Point defects in crystals that contain tungsten compared by change in volume per atom and density of states near the Fermi level

For this comparison I took 15 point defects in crystals that contain tungsten and calculated their change in volume per atom and density of states near the Fermi level with PBEsol, using Quantum ESPRESSO.

```
crystal  crystal structure                      defect  change in volume (%)  DOS within 0.4 eV of the Fermi level (states/eV per atom)
Ru6WMo               P-6m2                    8.33% Ag                 1.083                                                       0.82
TaW                   Cmmm  Hf-doped, cell of 32 atoms                 0.477                                                       0.77
TaNbW2                P2/m                    12.5% Zr                 0.532                                                       0.70
ZrWC2                P-6m2                      25% Hf                -0.335                                                       0.58
W3Mo                  Cmmm                    16.7% Zr                 3.247                                                       0.57
WMo2             CdI2 type                      25% Zr                 2.284                                                       0.53
WN                 WC type                      25% Mo                -0.411                                                       0.50
TaWMo                 I4mm                    11.1% Nb                 0.656                                                       0.48
Ti4WC5                R-3m                       20% S                 9.225                                                       0.46
WMoN2             P6_3/mmc   O-doped, cell of 32 atoms                 0.425                                                       0.40
WB2               P6_3/mmc                    12.5% Al                11.369                                                       0.40
TaWN2                 Pmm2                     6.25% F                 1.327                                                       0.40
TiWSi4                F222  Hf-doped, cell of 36 atoms                 1.183                                                       0.34
NbW2CN2                 Cm                      25% Ta                 0.023                                                       0.28
WSiGe                 I4mm                    11.1% Ta                 0.743                                                       0.23
```

There is no obvious pattern connecting the change in volume per atom with the density of states near the Fermi level in this set. If I sort the table by density of states near the Fermi level, Ru6WMo with 8.33% Ag comes out on top at 0.82 states/eV per atom and WSiGe with 11.1% Ta at the bottom at 0.23 states/eV per atom.